### Crystals of space group P4/mmm: transverse speed of sound, shear modulus, bulk modulus and elastic constant C11

Calculated values, SevenNet-0 in SevenNet 0.13.0: transverse speed of sound, shear modulus, bulk modulus and elastic constant C11 for 15 crystals of space group P4/mmm, one row per crystal.

```
crystal	transverse speed of sound (km/s)	shear modulus (GPa)	bulk modulus (GPa)	C11 (GPa)
ZrTaC2	3.809	147.79	300	477.7
HfTaO4	2.798	85.64	256	366.6
NbW3	1.728	48.21	290	366.0
NaLaHf2O6	3.283	79.40	171	310.1
TaCo2Ru	2.205	61.82	229	307.6
CrInCN	3.093	65.23	196	295.6
Nb4WMo5	1.736	30.70	227	283.0
HfTiAsC	3.163	83.92	192	269.2
Al2CuIrRu2	2.164	48.57	206	246.0
TaAlCo2	1.883	36.84	186	222.5
Al4Ni3Ru	2.530	41.06	179	202.0
SrRu2PbO6	2.253	39.31	156	193.8
Mn5Ni4Pt	1.766	27.99	160	172.3
SrEuSe2	2.079	23.48	43	71.4
NaBi	1.082	7.73	23	54.6
```

The elastic constant C11 and the shear modulus tend to rise together in this table, although a few rows break the pattern. One exception is NbW3: its elastic constant C11 is higher than that of HfTiAsC (366.0 GPa against 269.2 GPa), yet its shear modulus is lower (48.21 GPa against 83.92 GPa). ZrTaC2 has the highest shear modulus in the table (147.79 GPa), and NaBi has the lowest shear modulus (7.73 GPa).